Exercise: density, mean nearest-neighbour distance and formation energy for a set of crystals that contain antimony

For this exercise, the density, mean nearest-neighbour distance and formation energy of 16 crystals that contain antimony were calculated with PBEsol, using Quantum ESPRESSO 7.5, and collected in the table below. We obtained the mean atomic mass from the formula of each crystal, not from the calculations.

```
crystal,density (g/cm³),mean atomic mass (u),mean nearest-neighbour distance (Å),formation energy (eV/atom)
AlBSbN (Pmm2),5.0,43.39,1.8847,-0.07
PbSb2O6 (P-31m),6.8,60.75,2.0733,-1.44
InBSbAs (P3m1),6.3,80.58,2.2837,0.15
Al2Ga2SbP3 (Pm),3.8,51.01,2.3956,-0.37
Ga2In2SbP3 (Amm2),4.9,72.97,2.4618,-0.18
AlGaSbP (P222_1),4.3,62.36,2.4620,-0.24
LiSbSeO (R3m),5.5,55.92,2.4744,-0.90
Al5SbAs4 (I-4m2),3.8,55.64,2.4876,-0.35
Al3Ga3Sb4As2 (Pmm2),4.8,77.25,2.5682,-0.17
GaIn4Sb2P3 (R3m),5.2,86.54,2.5734,-0.09
Au3Pd2Si3Sb2 (P2/m),10.3,113.15,2.5890,-0.06
In2SbAs (P3m1),5.7,106.58,2.6866,-0.10
GaInSb2 (P3m1),5.6,107.02,2.7104,-0.07
InSbS2 (R-3m),5.3,75.17,2.8271,-0.30
Sn2Sb2Te4Se (Cm),6.3,118.92,2.9164,-0.18
InSb (C2/m),7.5,118.29,3.2167,0.07
```

The largest mean nearest-neighbour distance in the table belonged to InSb, at 3.2167 Å, while AlBSbN had the smallest mean nearest-neighbour distance, at 1.8847 Å. On the whole, the mean nearest-neighbour distance was larger where the mean atomic mass was higher. One exception was InBSbAs. Its mean atomic mass of 80.58 u was higher than the 55.64 u of Al5SbAs4, but its mean nearest-neighbour distance of 2.2837 Å was smaller than the 2.4876 Å of Al5SbAs4.